**Films with (110) faces: calculated band gap, electron affinity and ionisation energy**

For 6 films with (110) faces we calculated the band gap, electron affinity and ionisation energy with PBEsol+D3(BJ), using PySCF. The results are collected in the table below. The structures used here were first relaxed with PBEsol. The tabulated values were then calculated on those fixed structures.

| crystal | crystal structure | film | band gap (eV) | electron affinity (eV) | ionisation energy (eV) |
|---|---|---|---|---|---|
| GeS2(110) | I-42d | 5.9 Å | 1.900 | 4.39 | 6.29 |
| InAgS2(110) | I-42d | 6.2 Å | 1.489 | 4.41 | 5.90 |
| AlP(110) | zinc blende | 5.8 Å | 0.276 | 5.48 | 5.76 |
| CdSe(110) | zinc blende | 17.2 Å | 0.951 | 4.71 | 5.66 |
| InP(110) | zinc blende | 4.2 Å | 1.715 | 3.72 | 5.43 |
| CsCl(110) | rock salt | 12.2 Å | 4.142 | 1.22 | 5.37 |

The largest electron affinity in the table belongs to AlP(110), and the smallest electron affinity belongs to CsCl(110). Sorting by band gap and by electron affinity gives broadly opposite orders, since crystals with a larger band gap tend to have a smaller electron affinity. When GeS2(110) and InP(110) are compared, the tendency is reversed: GeS2(110) has the larger band gap, 1.900 eV against 1.715 eV, yet its electron affinity is larger, 4.39 eV against 3.72 eV.